## Crystals of space group P-4m2 compared by isotopically pure lattice thermal conductivity at 300 K and Debye temperature

We calculated the isotopically pure lattice thermal conductivity at 300 K and Debye temperature of 6 crystals of space group P-4m2 with r2SCAN, running the calculations in VASP 6.6.1. The table gathers the results. The mean atomic mass in the table is not a result of the calculations. It follows directly from the chemical formula.

| crystal | lattice thermal conductivity at 300 K, single isotopes (W/(m K)) | mean atomic mass (u) | elastic Debye temperature (K) |
|---|---|---|---|
| GaAlN2 | 158 | 31.18 | 746 |
| GaAlAs2 | 45 | 61.64 | 375 |
| Mg2SeS | 22 | 39.91 | 309 |
| AlGaIn2As4 | 20 | 78.25 | 301 |
| AlGaIn2Sb4 | 15 | 101.67 | 238 |
| Cd2TeSe | 5 | 107.85 | 170 |

Scanning the Debye temperature column, you will find the largest value for GaAlN2, at 746 K, and the smallest for Cd2TeSe, at 170 K. Here the order by Debye temperature and the order by isotopically pure lattice thermal conductivity at 300 K agree for every single crystal in the table.